# Volume per atom, minimum optical phonon frequency and band gap for a set of crystals that contain potassium

Calculations with PBE, performed in GPAW, yield the volume per atom, minimum optical phonon frequency and band gap of the 8 crystals that contain potassium listed below.

```json
[
  {"crystal": "KNa2PS4", "structure": "I-42m", "volume per atom (Å³)": 25.743, "min. optical phonon at Γ (cm⁻¹)": 67.2, "band gap (eV)": 2.6},
  {"crystal": "KYS2", "structure": "R-3m", "volume per atom (Å³)": 26.039, "min. optical phonon at Γ (cm⁻¹)": 100.2, "band gap (eV)": 2.4},
  {"crystal": "KPS3", "structure": "C2/m", "volume per atom (Å³)": 28.878, "min. optical phonon at Γ (cm⁻¹)": 48.5, "band gap (eV)": 1.8},
  {"crystal": "K2ReBr3Cl3", "structure": "R3m", "volume per atom (Å³)": 30.854, "min. optical phonon at Γ (cm⁻¹)": -35.6, "band gap (eV)": 1.0},
  {"crystal": "KAgPdBr4", "structure": "Pmmm", "volume per atom (Å³)": 31.255, "min. optical phonon at Γ (cm⁻¹)": -35.3, "band gap (eV)": 0.8},
  {"crystal": "K5Br2Cl3", "structure": "C2/m", "volume per atom (Å³)": 34.127, "min. optical phonon at Γ (cm⁻¹)": 52.1, "band gap (eV)": 4.6},
  {"crystal": "K2PtBr4", "structure": "P4/mmm", "volume per atom (Å³)": 35.739, "min. optical phonon at Γ (cm⁻¹)": 42.1, "band gap (eV)": 1.4},
  {"crystal": "KInTe2", "structure": "I4/mcm", "volume per atom (Å³)": 35.903, "min. optical phonon at Γ (cm⁻¹)": 47.7, "band gap (eV)": 1.0}
]
```

The largest band gap in the table belongs to K5Br2Cl3, with 4.6 eV, and the smallest to KAgPdBr4, with 0.8 eV. Crystals with a larger band gap tend to have a higher minimum optical phonon frequency as well. The tendency does not hold for K5Br2Cl3 and KYS2. With a band gap of 4.6 eV, K5Br2Cl3 exceeds KYS2 (2.4 eV), but the minimum optical phonon frequency of K5Br2Cl3, 52.1 cm⁻¹, is lower than that of KYS2, 100.2 cm⁻¹. Negative values among the phonon frequencies in the table stand for imaginary frequencies, and these mark the structure as unstable in its present form.